The table lists the density of states near the Fermi level and work function of 9 films with (001) faces, calculated with LDA in CP2K 2026.2. The calculations use geometries relaxed earlier with PBE.

| crystal | crystal structure | film | DOS within 0.2 eV of the Fermi level (states/eV per atom) | work function (eV) |
|---|---|---|---|---|
| Ni2CuSn(001) | Cmcm | 4.3 Å | 0.63 | 4.8 |
| Ti3Se2S(001) | – | 9 Å, S at the surface | 1.15 | 4.1 |
| MoO2(001) | P4_2/mnm | 4.8 Å | 0.31 | 3.7 |
| GaHg(001) | P2_13 | 11.4 Å | 0.31 | 4.5 |
| MnSi(001) | P2_13 | 9.1 Å | 0.61 | 4.3 |
| Mg2Zn(001) | C2/c | 12.4 Å | 0.33 | 4.0 |
| TiMo2Si6(001) | C222 | 19.5 Å | 0.44 | 4.7 |
| ScZn2(001) | I4_1/amd | 17.7 Å | 0.75 | 3.6 |
| TiSe(001) | – | 9 Å, Se at the surface | 1.18 | 4.1 |

A mean density of states near the Fermi level of 0.92 states/eV per atom is found for the 3 crystals that contain titanium. The other crystals average 0.49 states/eV per atom. Knowing the work function of a crystal here says little about its density of states near the Fermi level.